## Table of change in volume per atom and distance to the site's neighbours for point defects in crystals that contain nitrogen

The table lists the change in volume per atom and distance to the site's neighbours of 11 point defects in crystals that contain nitrogen, calculated with r2SCAN in VASP 6.6.1.

```
crystal    crystal structure                      defect  change in volume (%)  mean distance to neighbours (Å)
Hf4CN3                  C2/m                    12.5% Zr                 0.646                           2.3048
Si3Pb3N8                  C2                     6.25% S                 5.149                           2.2698
GaAlN2                  P3m1                    16.7% Si                 0.299                           1.8556
Sc5GaN6               P4/mmm                    8.33% Si                 7.695                           2.3922
ZrHf3N4                 Pmmm                     12.5% C                 1.069                           2.2514
Zr3HfN4                 C2/m                       25% C                 2.145                           2.2845
Ga3InN4                 P3m1   P-doped, cell of 32 atoms                 3.477                           2.2939
Ta2Nb3N5                  C2                    6.67% As                 4.239                           2.3945
Zr4HfTiN6                 Cm   S-doped, cell of 36 atoms                 2.909                           2.4446
Zr2HfN3                 Immm                     6.67% C                 0.592                           2.2624
AlIn2N3                 P3m1  Si-doped, cell of 36 atoms                 0.209                           1.8429
```

Sc5GaN6 with 8.33% Si shows the largest change in volume per atom in the table, 7.695 %, while Si-doped AlIn2N3 shows the smallest, 0.209 %. As a tendency, the distance to the site's neighbours is larger for the crystals with a larger change in volume per atom.

Si3Pb3N8 with 6.25% S does not follow this tendency: its change in volume per atom is larger than that of Hf4CN3 with 12.5% Zr (5.149 % compared with 0.646 %), yet its distance to the site's neighbours is smaller (2.2698 Å compared with 2.3048 Å). The same holds for Sc5GaN6 with 8.33% Si relative to S-doped Zr4HfTiN6: the change in volume per atom is larger for Sc5GaN6 with 8.33% Si (7.695 % vs. 2.909 %), whereas the distance to the site's neighbours is smaller (2.3922 Å vs. 2.4446 Å).